The table below collects the maximum shift of a host atom and outward shift of the neighbours of 14 point defects in crystals that contain selenium, all of which were calculated with PBE+D3(BJ) in VASP 6.6.1.

```
crystal      crystal structure                                                                         defect  max. shift of a host atom (Å)  mean outward shift of neighbours (Å)
YNbSe4                   P-6m2                                             Nb-on-Y antisite, cell of 24 atoms                          0.216                                  -0.2
HfPtSe3S                    Pm                                                   Hf vacancy, cell of 23 atoms                          0.296                                  -0.1
TiSnSeS3                  P3m1                                             S-on-Sn antisite, cell of 24 atoms                          0.108                                  -0.1
W3MoSe8                  P-6m2                                     Se vacancy (site 3 of 4), cell of 35 atoms                          0.089                                  -0.1
VSe2                 CdI2 type                                                    V vacancy, cell of 23 atoms                          0.086                                  -0.1
W4SeS7                      Cm                                      S vacancy (site 3 of 7), cell of 23 atoms                          0.051                                   0.0
TiSn2Se3S3                P3m1                                     Se vacancy (site 3 of 3), cell of 35 atoms                          0.697                                   0.0
NbMo3Se8                  Pmm2                                     Se vacancy (site 3 of 4), cell of 23 atoms                          0.048                                   0.0
SnSeS                   P6_3mc   S-on-Se antisite, +1.6% biaxial strain in the (0001) plane, cell of 24 atoms                          0.030                                   0.0
Pt3TeSe5                    Cm                              Te-on-Se antisite (site 3 of 5), cell of 27 atoms                          0.057                                   0.0
Ga2In2SeS3                P3m1                           In vacancy (next to 1 Ga and 3 Se), cell of 31 atoms                          1.254                                   0.1
BiSb3Te3Se3                R3m                    Bi-on-Se antisite (next to 3 Bi and 3 Sb), cell of 30 atoms                          0.141                                   0.1
WMoSe4                   P-6m2                                            Se-on-Mo antisite, cell of 24 atoms                          0.164                                   0.1
PtSe2                CdI2 type  Se-on-Pt antisite, −1.5% biaxial strain in the (0001) plane, cell of 27 atoms                          0.120                                   0.1
```

The largest maximum shift of a host atom in the table is found for the In vacancy in Ga2In2SeS3, namely 1.254 Å, and the smallest for the S-on-Se antisite in SnSeS, namely 0.030 Å. The outward shift of the neighbours offers little guidance as to the maximum shift of a host atom here, since the two show no clear connection across the table.